Calculated density of states near the Fermi level and work function of films with (001) faces

For this exercise I calculated the density of states near the Fermi level and work function of 18 films with (001) faces with PBE, running GPAW 26.7.0, and collected the results in the table below.

<table>
<tr><th>crystal</th><th>crystal structure</th><th>film</th><th>DOS within 0.2 eV of the Fermi level (states/eV per atom)</th><th>work function (eV)</th></tr>
<tr><td>Cu2Ir(001)</td><td>–</td><td>11 Å, Ir at the surface</td><td>0.967</td><td>5.636</td></tr>
<tr><td>Pd5Rh2(001)</td><td>–</td><td>14 Å, Rh at the surface</td><td>2.203</td><td>5.157</td></tr>
<tr><td>Rh(001)</td><td>fcc</td><td>11.5 Å</td><td>1.524</td><td>5.055</td></tr>
<tr><td>FeNi(001)</td><td>P2/m</td><td>14.4 Å</td><td>0.895</td><td>4.886</td></tr>
<tr><td>CoCu2(001)</td><td>I4/mmm</td><td>11.2 Å</td><td>0.902</td><td>4.538</td></tr>
<tr><td>WB(001)</td><td>Cmcm</td><td>10.9 Å</td><td>0.581</td><td>4.530</td></tr>
<tr><td>WGe2(001)</td><td>I4/mmm</td><td>12.4 Å</td><td>0.741</td><td>4.462</td></tr>
<tr><td>AlPd(001)</td><td>P2_13</td><td>9.8 Å</td><td>0.326</td><td>4.345</td></tr>
<tr><td>ZrSi2(001)</td><td>Cmcm</td><td>9.2 Å</td><td>0.383</td><td>4.298</td></tr>
<tr><td>MnSi(001)</td><td>P2_13</td><td>9.0 Å</td><td>0.541</td><td>4.248</td></tr>
<tr><td>NbW2Si6(001)</td><td>C2/m</td><td>9.0 Å</td><td>0.524</td><td>4.231</td></tr>
<tr><td>Al2Ga(001)</td><td>Immm</td><td>13.0 Å</td><td>0.474</td><td>4.197</td></tr>
<tr><td>W(001)</td><td>bcc</td><td>20.7 Å</td><td>0.706</td><td>4.102</td></tr>
<tr><td>Al2Cu(001)</td><td>C2/m</td><td>13.5 Å</td><td>0.324</td><td>4.078</td></tr>
<tr><td>TaW2Mo4(001)</td><td>–</td><td>10 Å, Ta at the surface</td><td>0.880</td><td>3.560</td></tr>
<tr><td>CaSi(001)</td><td>–</td><td>8 Å, Ca at the surface</td><td>0.487</td><td>3.438</td></tr>
<tr><td>Ti2NbN3(001)</td><td>I4/mmm</td><td>19.4 Å</td><td>0.447</td><td>3.196</td></tr>
<tr><td>Sr2VO4(001)</td><td>I4/mmm</td><td>12.8 Å</td><td>0.373</td><td>1.896</td></tr>
</table>

As a rule, where the work function is larger, the density of states near the Fermi level is higher too. Not every pair fits. The density of states near the Fermi level of AlPd(001) is lower than that of TaW2Mo4(001) (0.326 states/eV per atom against 0.880 states/eV per atom), although the work function of AlPd(001) is larger (4.345 eV against 3.560 eV). Of all entries, Cu2Ir(001) has the largest work function, at 5.636 eV, and Sr2VO4(001) the smallest, at 1.896 eV.